Effective electron mass and lattice parameter a computed for crystals of space group P4mm that contain nitrogen

Using VASP at the r2SCAN level, we obtain the effective electron mass and lattice parameter a for 9 crystals of space group P4mm that contain nitrogen. The table below summarizes them.

```
crystal,electron mass (mₑ),a (Å)
SrTaNO2,0.5,3.980
YScIn2N4,0.3,3.339
Y2ScInN4,0.3,3.379
Th2BrN2Cl,0.7,4.092
YSc2InN4,0.3,3.294
Y3GaIn2N6,0.1,3.402
CaTaNO2,0.6,3.853
Sc2AlInN4,0.3,3.172
BaTaNO2,0.5,4.062
```

For the lattice parameter a, Th2BrN2Cl marks the upper end of the table at 4.092 Å, and Sc2AlInN4 marks the lower end at 3.172 Å. As a rule, though not without exception, the crystals with the larger lattice parameter a also show the larger effective electron mass. One exception concerns Y3GaIn2N6 and YSc2InN4: Y3GaIn2N6 has the larger lattice parameter a, 3.402 Å compared with 3.294 Å, but its effective electron mass, 0.1 mₑ, is smaller than the 0.3 mₑ of YSc2InN4. In the series CaTaNO2 3.853 Å, SrTaNO2 3.980 Å, BaTaNO2 4.062 Å, one element descends its group and the lattice parameter a climbs with every substitution. Averaged over the 5 crystals that contain indium, the lattice parameter a is 3.317 Å. For the rest of the table it is 3.997 Å.